Shear modulus and mean nearest-neighbour distance across crystals of space group Immm

This table holds calculated values of the shear modulus and mean nearest-neighbour distance for 16 crystals of space group Immm. The calculations were done in SevenNet at the SevenNet-l3i5 level.

```
crystal	shear modulus (GPa)	mean nearest-neighbour distance (Å)
Si6GeSnO16	158.53	1.80
SiGeSn2O8	110.67	1.88
Ru3WO8	62.63	1.95
HfGeSn2O8	87.58	1.99
Zr2GeSnO8	86.51	2.00
HfTa3O8	70.08	2.04
ZrTi4N5	140.94	2.13
Zr2VN3	105.81	2.18
Hf3Mo2N5	66.41	2.22
Co2Ni3Si10	31.57	2.32
Co2PtSi6	30.07	2.34
WMo3Si8	95.42	2.61
LaSc2S3	35.16	2.63
AlMo3	51.34	2.71
Pb5Se4S	21.84	3.07
BiSbTe3	8.70	3.11
```

Crystals with a higher shear modulus mostly have a smaller mean nearest-neighbour distance, although this is a tendency rather than a strict rule. Compare Zr2VN3 with Ru3WO8. Although the shear modulus of Zr2VN3 (105.81 GPa) is higher than that of Ru3WO8 (62.63 GPa), the mean nearest-neighbour distance of Zr2VN3 (2.18 Å) is larger than that of Ru3WO8 (1.95 Å). Among these crystals, Si6GeSnO16 has the highest shear modulus, at 158.53 GPa, and BiSbTe3 the lowest shear modulus, at 8.70 GPa.